Calculated outward shift of the neighbours, maximum shift of a host atom and defect formation energy of point defects in crystals that contain silver

The table lists the outward shift of the neighbours, maximum shift of a host atom and defect formation energy of 11 point defects in crystals that contain silver, as calculated with PET-MAD-S 1.6 in UPET.

| crystal | crystal structure | defect | mean outward shift of neighbours (Å) | max. shift of a host atom (Å) | defect formation energy (eV) |
|---|---|---|---|---|---|
| Ca2In8Ag | P4/mmm | Ag vacancy, cell of 43 atoms | -0.16 | 0.162 | 0.4 |
| AgMo3 | P2/m | Mo-on-Ag antisite, cell of 24 atoms | -0.03 | 0.109 | 0.5 |
| In2CuAgS4 | P-4m2 | Ag vacancy, cell of 31 atoms | -0.14 | 0.146 | 0.4 |
| Ag2AuIr | Pmm2 | Ir-on-Au antisite, cell of 32 atoms | -0.04 | 0.096 | 0.5 |
| SrAg2 | Imma | Sr vacancy, cell of 23 atoms | -0.03 | 0.125 | 2.4 |
| Mg2ZnAg | Heusler | Zn-on-Mg antisite, cell of 32 atoms | -0.07 | 0.080 | 0.4 |
| CaAg | Cmcm | Ca vacancy, cell of 23 atoms | 0.04 | 0.123 | 1.3 |
| Ag3Au3Sn2 | P-6m2 | Au vacancy, cell of 23 atoms | -0.06 | 0.190 | 0.1 |
| Ag4SnBi | F-43m | Ag vacancy, cell of 23 atoms | -0.13 | 0.251 | 0.5 |
| Mg14AgSb | P-6m2 | Mg vacancy (next to 2 Ag and 10 Mg), cell of 31 atoms | -0.07 | 0.425 | 0.8 |
| Al3Cu3AgPt5 | P2/m | Cu-on-Al antisite (next to 4 Cu and 8 Pt), cell of 24 atoms | 0.00 | 0.121 | 1.7 |

The table shows a tendency for the defect formation energy to be higher in crystals whose outward shift of the neighbours is larger. The tendency does not hold for every pair. For the Au vacancy in Ag3Au3Sn2, the outward shift of the neighbours is larger than for the Ag vacancy in Ag4SnBi (-0.06 Å and -0.13 Å), but the defect formation energy is lower (0.1 eV and 0.5 eV). Among these crystals, the defect formation energy of the Sr vacancy in SrAg2 is the highest, at 2.4 eV. That of the Au vacancy in Ag3Au3Sn2 is the lowest, at 0.1 eV. All defects considered are neutral. Their energies are given for atoms exchanged with the pure elements.